Computed maximum gap near the Fermi level and change in volume per atom for point defects in crystals that contain magnesium

The maximum gap near the Fermi level and change in volume per atom of 8 point defects in crystals that contain magnesium were computed at the PBEsol level with VASP. The table below gives the results.

```
crystal   crystal structure                                                                defect  max. gap near the Fermi level (eV)  change in volume (%)
MgAl2C2               P-3m1                                            Sn-doped, cell of 30 atoms                               1.587                  3.20
MgSiO3                 C2/m                                             F-doped, cell of 30 atoms                               3.364                  0.99
CaMgC2N4               C2/m                                            Na-doped, cell of 32 atoms                               3.639                 −0.54
Mg4ZnO5                R-3m                                            Al-doped, cell of 40 atoms                               2.942                  0.98
MgSc2S4              spinel                                            In-doped, cell of 28 atoms                               1.490                  0.75
Mg3MoN4              Pmn2_1                                             P-doped, cell of 32 atoms                               2.257                  4.00
MgTiB2O6                R-3                                                              14.3% Cu                               1.725                 −0.23
MgZnSe2                P3m1  Br-doped, −0.8% biaxial strain in the (0001) plane, cell of 36 atoms                               1.556                  0.70
```

No clear relation between the change in volume per atom and the maximum gap near the Fermi level appeared in this table. Of all entries, P-doped Mg3MoN4 gave the largest change in volume per atom (4.00 %) and Na-doped CaMgC2N4 the smallest (−0.54 %).